Calculated density and elastic constant C11 for crystals that contain manganese

This table covers 10 crystals that contain manganese. It shows density and elastic constant C11. These were computed with MACE-MPA-0, using MACE.

\begin{tabular}{lrr}
\hline
crystal & density (g/cm³) & C11 (GPa) \\
\hline
MnCdSe2 (R-3m) & 6.1 & 100.09 \\
MnFeCoPt (P4mm) & 11.4 & 265.73 \\
MnFe2 (P-3m1) & 8.2 & 263.47 \\
MnCoNi (P3m1) & 8.4 & 275.99 \\
Mn2CdSnO6 (R3) & 6.0 & 238.68 \\
Mn5HgTe6 (P3m1) & 5.1 & 56.05 \\
TiMnFe4 (P-6m2) & 7.4 & 237.79 \\
MnFe2Co2NiPdPt (R3m) & 10.3 & 260.99 \\
MnFeCo (I4mm) & 8.4 & 213.22 \\
TiMnSb2 (P-3m1) & 6.8 & 92.03 \\
\hline
\end{tabular}

MnFeCoPt has the highest density, at 11.4 g/cm³. Mn5HgTe6 has the lowest, at 5.1 g/cm³. As a rule, a higher density comes with a higher elastic constant C11. The rule is not strict. The tendency does not hold for MnFeCo and Mn2CdSnO6. The density is 8.4 g/cm³ for MnFeCo and 6.0 g/cm³ for Mn2CdSnO6. The elastic constant C11 is 213.22 GPa for MnFeCo and 238.68 GPa for Mn2CdSnO6, so lower for MnFeCo. Compare MnCdSe2 and Mn2CdSnO6. The density is almost equal (6.1 g/cm³, 6.0 g/cm³). The elastic constant C11 is not (100.09 GPa, 238.68 GPa).

A caveat: calculations of this kind cannot tell us if every crystal here can be made. Some are known only on paper.